Below, 7 crystals of three elements with their formation energy and mean nearest-neighbour distance, each value calculated at the PET-OMat-S level in UPET 0.3.1.

| crystal | structure | formation energy (eV/atom) | mean nearest-neighbour distance (Å) |
|---|---|---|---|
| Ti2PdSi2 | P4/mbm | -0.7968 | 2.4648 |
| VCrB2 | Amm2 | -0.6954 | 1.9845 |
| ZrTiSi4 | F222 | -0.5115 | 2.6080 |
| MnFe2Pt3 | P2/m | -0.2743 | 2.6489 |
| Fe3Ni8Pt | Pmmm | -0.1085 | 2.5027 |
| Ru4GeP | P4mm | -0.1080 | 2.3361 |
| Co3NiCu | Imm2 | 0.0554 | 2.4465 |

Formation energy and mean nearest-neighbour distance show no clear relation in this table.